**Computed surface energy and mean nearest-neighbour distance: films that contain titanium**

We calculated the surface energy and mean nearest-neighbour distance for 11 films that contain titanium and collected the results in the table below. The method was PET-OMat-S, and the program was UPET 0.3.1.

| crystal | crystal structure | film | surface energy (J/m²) | mean nearest-neighbour distance (Å) |
|---|---|---|---|---|
| MgTiIn2N4(11-20) | P-6m2 | 3.5 Å | 1.31 | 1.9933 |
| Ti3WCN(010) | Imm2 | 4.3 Å | 1.81 | 2.0349 |
| TiTaN2(10-10) | P-3m1 | 12.7 Å | 1.57 | 2.1365 |
| Zr2TiN3(110) | I4/mmm | 4.5 Å | 1.18 | 2.1442 |
| TiS(11-20) | WC type | 11.3 Å | 1.43 | 2.4448 |
| TiPdSi2(010) | Pmc2_1 | 14.3 Å | 1.28 | 2.4580 |
| TiIrSi2(100) | Pmn2_1 | 5.9 Å | 1.33 | 2.4780 |
| TiMoSi2(010) | P-6m2 | 8.8 Å | 1.87 | 2.4971 |
| TiSnSe4(110) | Imma | 5.3 Å | 0.19 | 2.4989 |
| TiMo(010) | Cmmm | 14.0 Å | 1.95 | 2.6665 |
| Ti3Ag(111) | Cu3Au type | 7.1 Å | 1.60 | 2.8426 |

The surface energy was highest for TiMo(010) at 1.95 J/m² and lowest for TiSnSe4(110) at 0.19 J/m². We looked for a trend between the surface energy and the mean nearest-neighbour distance and did not find one in this table.